For this exercise I calculated the mean nearest-neighbour distance and formation energy of 6 crystals of space group Im-3m with PBE, running CP2K, and collected the results in the table below. The mean atomic mass column is taken from the formula, not from the calculations.

<table>
<tr><th>crystal</th><th>mean nearest-neighbour distance (Å)</th><th>formation energy (eV/atom)</th><th>mean atomic mass (u)</th></tr>
<tr><td>Ti4Co7Ge6</td><td>2.47</td><td>-0.437</td><td>61.16</td></tr>
<tr><td>AgTe3</td><td>3.09</td><td>-0.022</td><td>122.67</td></tr>
<tr><td>AgS3</td><td>2.61</td><td>0.227</td><td>51.01</td></tr>
<tr><td>AgSe3</td><td>2.80</td><td>0.022</td><td>86.20</td></tr>
<tr><td>Ba4Zr3TaO12</td><td>2.26</td><td>-3.208</td><td>59.80</td></tr>
<tr><td>BaSr3Sn4O12</td><td>2.25</td><td>-2.034</td><td>53.35</td></tr>
</table>

On the whole, formation energy rises with mean nearest-neighbour distance in this table, though not in every case. There are exceptions, such as AgTe3 and AgS3: AgTe3 has the larger mean nearest-neighbour distance (3.09 Å against 2.61 Å), yet its formation energy is lower (-0.022 eV/atom against 0.227 eV/atom). The mean nearest-neighbour distance ranges from 2.25 Å for BaSr3Sn4O12 up to 3.09 Å for AgTe3.